Sheets that contain indium: effective electron mass, energy above the bulk and effective hole mass

For 14 sheets that contain indium we calculated the effective electron mass, energy above the bulk and effective hole mass with PBE+D3(BJ), using VASP 6.6.1, and the results are collected in the following table.

| crystal | form | electron mass (mₑ) | energy above the bulk (J/m²) | hole mass (mₑ) |
|---|---|---|---|---|
| InTeI | single layer | 1.58 | 0.267 | 0.79 |
| In4TeSeS2 | 2 layers | 0.18 | 0.285 | 2.38 |
| GaIn3Te2Se2 | 2 layers | 0.16 | 0.286 | 1.68 |
| In4TeSe2S | 2 layers | 0.17 | 0.289 | 2.24 |
| GaIn5Se5S | 2 layers | 0.16 | 0.307 | 2.35 |
| GaIn3Se4 | 2 layers | 0.15 | 0.310 | 2.11 |
| GaIn5Te2Se4 | single layer | 0.17 | 0.312 | 0.24 |
| In2TeSe | single layer | 0.17 | 0.314 | 0.22 |
| GaInTe2 | 2 layers | 0.25 | 0.320 | 1.09 |
| AlGaIn2Te2Se2 | 2 layers | 0.18 | 0.321 | 1.67 |
| Ga3In3Te2Se4 | 2 layers | 0.14 | 0.327 | 4.53 |
| GaInSe3 | single layer | 0.15 | 0.369 | 0.48 |
| GaInO2 | single layer | 0.33 | 0.432 | 2.66 |
| InS | 5 layers | 0.30 | 0.576 | 0.80 |

The effective hole mass spans from 0.22 mₑ for In2TeSe to 4.53 mₑ for Ga3In3Te2Se4. In this table the effective hole mass and the effective electron mass are not related in any clear way.